### Results for crystals of four elements: effective hole mass and minimum direct gap

This page gives calculated effective hole mass and minimum direct gap for 10 crystals of four elements. The calculations were done in GPAW at the PBEsol level. All geometries were relaxed with PBE beforehand. Unlike the other columns, the mean atomic mass needs no calculation beyond the formula.

| crystal | hole mass (mₑ) | mean atomic mass (u) | minimum direct gap (eV) |
|---|---|---|---|
| Al7Sb3As3P (P1) | 0.22 | 57.85 | 1.477 |
| Ba2NaLiAs2 (P-62m) | 0.24 | 75.74 | 0.629 |
| TaAlPb2O6 (P4/mmm) | 0.48 | 71.83 | 1.465 |
| AlInCu2S4 (P-3m1) | 0.75 | 49.64 | 1.464 |
| La2ScAl3O9 (Cmmm) | 0.85 | 36.51 | 2.449 |
| KNaGeAs2 (Ima2) | 1.36 | 56.91 | 0.689 |
| Lu2ScAlO6 (P-6m2) | 1.55 | 51.79 | 2.829 |
| SrTi2SnO6 (Amm2) | 1.57 | 39.81 | 1.802 |
| ZrSi2GeO8 (Pm) | 1.72 | 29.00 | 1.457 |
| NaGaP2S7 (C2) | 2.65 | 34.46 | 1.948 |

Of all crystals in the table, NaGaP2S7 has the largest effective hole mass (2.65 mₑ) and Al7Sb3As3P the smallest effective hole mass (0.22 mₑ). On the whole, the mean atomic mass and the effective hole mass move in opposite directions: a higher mean atomic mass tends to come with a smaller effective hole mass.

KNaGeAs2 and AlInCu2S4 do not follow this. The mean atomic mass of KNaGeAs2 is higher (56.91 u versus 49.64 u), but its effective hole mass of 1.36 mₑ is larger than the 0.75 mₑ of AlInCu2S4. With a mean atomic mass of 57.85 u for Al7Sb3As3P and 56.91 u for KNaGeAs2, the two are almost equal there, yet the effective hole mass is 0.22 mₑ against 1.36 mₑ. Looking at the 3 crystals that contain arsenic, their effective hole mass averages 0.61 mₑ. The other crystals average 1.37 mₑ.